# Density and volume per atom of crystals that contain arsenic

The rows hold 19 crystals that contain arsenic. Their density and volume per atom are calculated values, obtained with optB88-vdW in SIESTA 5.4.2. Mean atomic masses follow from the formulas. They are not results of the calculations.

| crystal | density (g/cm³) | volume per atom (Å³) | mean atomic mass (u) |
|---|---|---|---|
| In2CuAsTe2 (I-4m2) | 5.57 | 30.97 | 103.9 |
| InAs (wurtzite) | 5.26 | 29.97 | 94.9 |
| InAs (zinc blende) | 5.26 | 29.97 | 94.9 |
| Ga2In2SbAs3 (R3m) | 5.17 | 28.75 | 89.5 |
| Sr3As2 (Fdd2) | 3.73 | 36.74 | 82.5 |
| Cd2AsPSe6 (R3) | 5.25 | 25.45 | 80.5 |
| AlIn5As4P2 (Pmm2) | 4.82 | 27.65 | 80.2 |
| AgHgAsS3 (Cc) | 5.77 | 23.02 | 79.9 |
| AlIn5As4N2 (Pmm2) | 5.49 | 23.39 | 77.4 |
| AlGaInAs3 (P3m1) | 4.65 | 25.97 | 72.7 |
| GaInAsP (Ima2) | 4.72 | 25.55 | 72.6 |
| Mn2AsBr (P3m1) | 4.83 | 22.73 | 66.2 |
| AlIn2B3As6 (Cm) | 5.01 | 20.41 | 61.5 |
| AlGa2AsP2 (P3m1) | 3.77 | 22.24 | 50.5 |
| GaAs3N4 (P3m1) | 4.46 | 16.30 | 43.8 |
| BAs (zinc blende) | 4.95 | 14.38 | 42.9 |
| Mg4As2S (P4/mmm) | 2.94 | 22.50 | 39.9 |
| KMg2AsS (I-4m2) | 2.16 | 29.93 | 38.9 |
| AsF5 (P6_3/mmc) | 3.61 | 13.02 | 28.3 |

At the top for volume per atom stands Sr3As2, with 36.74 Å³. At the bottom stands AsF5, with 13.02 Å³. Where the volume per atom is larger, the mean atomic mass is mostly higher too. One exception is KMg2AsS. Its volume per atom is larger than that of AgHgAsS3, 29.93 Å³ against 23.02 Å³. Yet its mean atomic mass is lower, 38.9 u against 79.9 u. InAs (wurtzite) and KMg2AsS have nearly the same volume per atom, 29.97 Å³ and 29.93 Å³. Their mean atomic mass differs clearly, 94.9 u against 38.9 u.